For 7 crystals of space group I-4m2, lattice parameter a and minimum direct gap were calculated with VASP at the MS-PBEl level, and the results are collected below.

```
crystal,a (Å),minimum direct gap (eV)
MgZn4Te5,4.3952,1.573
HfTiO4,3.9047,2.883
MgZn4O5,3.2621,1.217
TiGeO4,3.7414,3.003
ZrTiO4,3.9163,2.885
TiSiO4,3.6290,2.765
TiSnO4,3.8950,3.052
```

Among these crystals, MgZn4Te5 has the largest lattice parameter a (4.3952 Å) and MgZn4O5 the smallest (3.2621 Å). In this table, minimum direct gap and lattice parameter a show no clear relation to each other. With one element moving down its group, the lattice parameter a rises throughout: TiSiO4 3.6290 Å, TiGeO4 3.7414 Å, TiSnO4 3.8950 Å.